## Calculated maximum shift of a host atom and defect formation energy of point defects in crystals that contain germanium

The table below lists the maximum shift of a host atom and defect formation energy of 11 point defects in crystals that contain germanium, all calculated with SevenNet-0+D3(BJ) in SevenNet.

| crystal | crystal structure | defect | max. shift of a host atom (Å) | defect formation energy (eV) |
|---|---|---|---|---|
| Si3GeO8 | Cmmm | Si vacancy (site 1 of 2), cell of 23 atoms | 0.168 | 15.3 |
| La3AgGeS7 | P6_3 | La vacancy, cell of 23 atoms | 1.543 | 8.4 |
| Ge3N4 | P6_3/m | Ge vacancy, cell of 27 atoms | 0.175 | 8.3 |
| K2GeF6 | P-3m1 | K vacancy, cell of 26 atoms | 0.162 | 5.9 |
| K4PtGeF12 | P-3m1 | K vacancy (site 2 of 2), cell of 35 atoms | 0.188 | 5.6 |
| TiGeO4 | Cmmm | O vacancy (next to 1 Ge and 2 Ti), cell of 23 atoms | 0.722 | 4.7 |
| GeSn3O8 | Pmmm | O vacancy (site 3 of 4), cell of 23 atoms | 0.454 | 4.7 |
| GeO2 | P3_221 | O interstitial, cell of 28 atoms | 0.614 | 4.6 |
| Ge2CO2 | I-4m2 | Ge-on-C antisite, −0.5% biaxial strain in the (001) plane, cell of 25 atoms | 0.633 | 0.9 |
| ZnGeAs2 | I-42d | As-on-Ge antisite, cell of 32 atoms | 0.018 | 0.4 |
| GeSnSe3S | P3m1 | Sn-on-Ge antisite, cell of 24 atoms | 0.116 | −0.5 |

Of the crystals listed, the Si vacancy in Si3GeO8 has the highest defect formation energy, 15.3 eV, and the Sn-on-Ge antisite in GeSnSe3S the lowest, −0.5 eV. No clear trend links the defect formation energy to the maximum shift of a host atom among the entries listed. With 8.4 eV and 8.3 eV, the La vacancy in La3AgGeS7 and the Ge vacancy in Ge3N4 are close in defect formation energy, yet their maximum shift of a host atom is 1.543 Å and 0.175 Å respectively.

All defects are taken to be neutral. Their energies are given for atoms exchanged with the pure elements.